**Computed density and volume per atom of selected crystals that contain palladium**

Table contents: density and volume per atom of 17 crystals that contain palladium, from PBE calculations performed with VASP 6.6.1. The mean atomic mass is not a calculated quantity. It follows directly from the chemical formula.

```
crystal,mean atomic mass (u),density (g/cm³),volume per atom (Å³)
Ca2PdO3 (Immm),39.10,4.794,13.542
Li2Pd2PtSN8 (C2/m),40.42,6.148,10.918
FePdB2 (Pmc2_1),45.97,8.282,9.217
Li4Ga2CdPd (R3m),48.25,5.141,15.587
KPd2O3 (R-3m),49.99,4.814,17.243
YPd2Si2 (I4/mmm),71.58,6.908,17.207
CaZrPd6Si4 (P6/mmm),73.51,7.284,16.760
Cd2Ni3Pd3N2 (P4mm),74.82,9.397,13.221
Co2Cu4PdPt (P4mm),84.19,10.986,12.726
Pd5PtSi3 (Amm2),90.16,10.306,14.527
PdPtGe2 (Pmn2_1),111.69,11.076,16.744
PdSb (zinc blende),114.09,6.982,27.134
Pd6GeBi (R-3m),115.02,11.490,16.623
TaPdGe (P4/nmm),120.00,11.569,17.224
Pd2SnBi (P-6m2),135.13,10.201,21.997
La2Pd3IrPb4 (P4mm),161.81,10.885,24.684
AgAu4Pd (P-6m2),167.03,15.610,17.768
```

A larger volume per atom is mostly accompanied by a higher mean atomic mass. For KPd2O3 and Pd5PtSi3 the trend does not hold: KPd2O3 has the larger volume per atom (17.243 Å³, 14.527 Å³ for Pd5PtSi3), and its mean atomic mass of 49.99 u is lower than the 90.16 u of Pd5PtSi3. KPd2O3 and TaPdGe have nearly equal volume per atom (17.243 Å³ and 17.224 Å³) but clearly different mean atomic mass (49.99 u and 120.00 u).

Volumes from PBE are usually slightly overestimated, so the densities are slightly underestimated. Such calculations give no indication of whether every crystal here can be made. Some are hypothetical.